## Calculated shear modulus and Debye temperature for crystals that contain hafnium

For 8 crystals that contain hafnium, the shear modulus and Debye temperature given here were computed at the MACE-MPA-0 level using MACE 0.3.16.

```
crystal	structure	shear modulus (GPa)	elastic Debye temperature (K)
Mg4HfSiO8	C2/m	75.6	601
HfC	rock salt	205.0	571
Zr2HfMoC2N2	Pm	109.2	514
HfNbW2C4	Pmm2	120.3	459
HfS	WC type	97.4	396
Zr3Hf4TiO4	Cm	67.2	350
Hf4CoIr3Sb4	P-43m	70.0	289
HfWSi	I4mm	61.1	284
```

A higher shear modulus usually goes with a higher Debye temperature in this table. One departure concerns HfNbW2C4 and Mg4HfSiO8. The shear modulus is 120.3 GPa for HfNbW2C4 and 75.6 GPa for Mg4HfSiO8, while the Debye temperature is 459 K and 601 K respectively, so the Debye temperature of HfNbW2C4 is lower despite the higher shear modulus. Of all entries, HfC shows the highest shear modulus (205.0 GPa). At the other end stands HfWSi, with 61.1 GPa.